Using r2SCAN in VASP, we calculated the maximum atomic spin moment, defect formation energy and maximum gap near the Fermi level of 17 point defects in crystals that contain bromine, and the results are listed below.

| crystal | crystal structure | defect | max. spin moment of an atom (μB) | defect formation energy (eV) | max. gap near the Fermi level (eV) |
|---|---|---|---|---|---|
| Na3BrCl2 | I4/mmm | Na vacancy (next to 4 Br and 2 Cl), cell of 29 atoms | 0.15 | 5.0 | 5.5 |
| CsK3IBr3 | Pm-3m | K vacancy, cell of 31 atoms | 0.09 | 4.9 | 4.8 |
| Cs2BrCl | P4/mmm | Br vacancy, cell of 31 atoms | 0.01 | 4.6 | 4.1 |
| K2BrCl | P4/mmm | Cl vacancy, cell of 31 atoms | 0.01 | 4.9 | 4.0 |
| Li6PBrO5 | F-43m | Br vacancy, cell of 51 atoms | 0.01 | 4.7 | 3.9 |
| LiBr | wurtzite | Br vacancy, cell of 35 atoms | 0.01 | 1.0 | 3.6 |
| Na6BrClO2 | Fm-3m | Na vacancy, cell of 39 atoms | 0.34 | 3.0 | 2.6 |
| K2BrClO6 | R3m | Cl vacancy, cell of 69 atoms | 0.37 | 1.7 | 2.1 |
| Zr4BrN4Cl3 | – | Cl vacancy (site 1 of 2), sheet, cell of 35 atoms | 0.14 | 4.4 | 2.0 |
| CsVBr3 | P6_3/mmc | Br vacancy, cell of 29 atoms | 2.85 | 3.7 | 1.4 |
| Rb2SnBr3Cl3 | Fmm2 | Cl interstitial, cell of 37 atoms | 0.45 | 1.9 | 1.4 |
| PbHBrO | Pnma | Pb-on-Br antisite, cell of 32 atoms | 0.72 | 4.3 | 1.4 |
| RbVBr3 | P6_3/mmc | V vacancy, cell of 29 atoms | 2.49 | 1.4 | 1.1 |
| TiPBr | – | P-on-Ti antisite, sheet, cell of 36 atoms | 0.11 | 2.2 | 0.9 |
| Cs2SnI4BrCl | I4mm | Cl interstitial, cell of 37 atoms | 0.20 | 0.8 | 0.9 |
| Cs2PtBr6 | Fm-3m | Br vacancy, cell of 35 atoms | 0.48 | 1.5 | 0.9 |
| Cs2ScCoBr6 | P-3m1 | Cs interstitial, cell of 31 atoms | 1.95 | 1.3 | 0.7 |

The highest defect formation energy in the table belongs to the Na vacancy in Na3BrCl2 (5.0 eV). The lowest defect formation energy belongs to the Cl interstitial in Cs2SnI4BrCl (0.8 eV). Crystals with a larger maximum gap near the Fermi level tend to have a higher defect formation energy as well, though there are exceptions. Exceptions exist. Take the Br vacancy in LiBr: its maximum gap near the Fermi level, 3.6 eV, is larger than that of the P-on-Ti antisite in TiPBr, 0.9 eV. Yet its defect formation energy, 1.0 eV, is lower than that of the P-on-Ti antisite in TiPBr, 2.2 eV. The same happens with the Cl vacancy in K2BrClO6 and the Br vacancy in CsVBr3: the Cl vacancy in K2BrClO6 has a larger maximum gap near the Fermi level than the Br vacancy in CsVBr3 (2.1 eV vs. 1.4 eV) but a lower defect formation energy (1.7 eV vs. 3.7 eV). These are neutral defects, and each energy assumes atoms are exchanged with the pure elements.